Calculations with PBEsol in VASP 6.6.1 provided the Drude plasma energy, volume per atom, heat capacity at 300 K and Grüneisen parameter of the 11 crystals with the fcc structure in the table.

| crystal | Drude plasma energy (eV) | volume per atom (Å³) | isobaric heat capacity at 300 K (J/(K·mol of atoms)) | Grüneisen parameter at 300 K |
|---|---|---|---|---|
| Ca | 4.1 | 40.6 | 25.6 | 1.1 |
| Hf | 6.7 | 21.5 | 25.8 | 1.3 |
| Au | 8.9 | 17.0 | 25.7 | 3.2 |
| Ag | 9.2 | 16.6 | 25.3 | 2.4 |
| Pt | 8.9 | 15.0 | 25.8 | 2.6 |
| Pd | 7.5 | 14.5 | 25.6 | 2.2 |
| Ir | 10.7 | 14.1 | 24.9 | 2.5 |
| Tc | 10.6 | 14.0 | 25.1 | 2.7 |
| Rh | 10.2 | 13.5 | 24.7 | 2.3 |
| Ru | 10.7 | 13.4 | 24.7 | 2.6 |
| Cu | 9.1 | 11.3 | 24.2 | 2.0 |

A larger volume per atom is mostly accompanied by a higher heat capacity at 300 K in this table. Ca and Pt do not follow this trend. Ca has the larger volume per atom (40.6 Å³ against 15.0 Å³), but its heat capacity at 300 K is lower (25.6 J/(K·mol of atoms) against 25.8 J/(K·mol of atoms)). The volume per atom ranges from 11.3 Å³ for Cu to 40.6 Å³ for Ca.